### Computed formation energy, mean nearest-neighbour distance and maximum atomic spin moment of crystals that contain niobium

For 8 crystals that contain niobium, the table gives the formation energy, mean nearest-neighbour distance and maximum atomic spin moment as calculated with PBE. The calculations were run in the unnamed code. The mean atomic mass column does not come from the calculations but from the chemical formula.

\begin{tabular}{lrrrr}
\hline
crystal & formation energy (eV/atom) & mean nearest-neighbour distance (Å) & max. spin moment of an atom (μB) & mean atomic mass (u) \\
\hline
Nb3Co5Ni3 (Cm) & -0.14 & 2.54 & 0.7 & 68 \\
Ti2NbMn3P6 (P-31m) & -0.81 & 2.40 & 2.4 & 45 \\
TiNb2Mn3P6 (P-31m) & -0.78 & 2.39 & 2.1 & 49 \\
ZrNbCrN3 (P3m1) & -1.01 & 2.16 & 2.0 & 46 \\
Nb4CrN5 (C2/m) & -0.84 & 2.13 & 2.0 & 49 \\
Ti2Nb3CrN6 (Cm) & -1.12 & 2.11 & 2.0 & 43 \\
ZrNbVN3 (I4mm) & -1.18 & 2.11 & 1.0 & 46 \\
HfNbV2O8 (P2) & -2.66 & 1.97 & 1.2 & 42 \\
\hline
\end{tabular}

- The formation energy ranges from -2.66 eV/atom for HfNbV2O8 to -0.14 eV/atom for Nb3Co5Ni3.
- As a rule, a larger mean nearest-neighbour distance goes with a higher formation energy in this table, with some exceptions.
- This does not hold for Ti2NbMn3P6 and TiNb2Mn3P6. Although Ti2NbMn3P6 has a larger mean nearest-neighbour distance, 2.40 Å against 2.39 Å, its formation energy of -0.81 eV/atom is lower than the -0.78 eV/atom of TiNb2Mn3P6.

Calculations of this kind don't show whether all of these crystals can be made, and some of them exist only on paper.